Calculated mean nearest-neighbour distance and Drude plasma energy of crystals that contain copper

For 11 crystals that contain copper, the mean nearest-neighbour distance and Drude plasma energy were calculated with PBE in VASP 6.6.1 and are given in the table.

```json
[
  {"crystal": "CuAuSnSb (P3m1)", "mean nearest-neighbour distance (Å)": 2.73, "Drude plasma energy (eV)": 6.8},
  {"crystal": "CuPt (I4_1/amd)", "mean nearest-neighbour distance (Å)": 2.70, "Drude plasma energy (eV)": 4.3},
  {"crystal": "NiCuSn3 (P3m1)", "mean nearest-neighbour distance (Å)": 2.69, "Drude plasma energy (eV)": 6.9},
  {"crystal": "Al3Cu (P4/mmm)", "mean nearest-neighbour distance (Å)": 2.67, "Drude plasma energy (eV)": 9.4},
  {"crystal": "CoCu2Pt (P2/m)", "mean nearest-neighbour distance (Å)": 2.61, "Drude plasma energy (eV)": 5.5},
  {"crystal": "CoCuSnBi (P3m1)", "mean nearest-neighbour distance (Å)": 2.59, "Drude plasma energy (eV)": 4.6},
  {"crystal": "NiCu2Ir (Pmm2)", "mean nearest-neighbour distance (Å)": 2.57, "Drude plasma energy (eV)": 4.8},
  {"crystal": "AlCu (P4/nmm)", "mean nearest-neighbour distance (Å)": 2.56, "Drude plasma energy (eV)": 8.6},
  {"crystal": "Al2Cu (I4/mcm)", "mean nearest-neighbour distance (Å)": 2.54, "Drude plasma energy (eV)": 8.9},
  {"crystal": "AlCuIr (half-Heusler)", "mean nearest-neighbour distance (Å)": 2.47, "Drude plasma energy (eV)": 4.6},
  {"crystal": "Ga3CoCu (P3m1)", "mean nearest-neighbour distance (Å)": 2.45, "Drude plasma energy (eV)": 4.5}
]
```

Of all entries, Al3Cu has the highest Drude plasma energy (9.4 eV) and CuPt the lowest Drude plasma energy (4.3 eV). In this set, the mean nearest-neighbour distance does not follow the Drude plasma energy in any clear way. For the 4 crystals that contain aluminium, the mean Drude plasma energy is 7.9 eV, against 5.3 eV for the rest.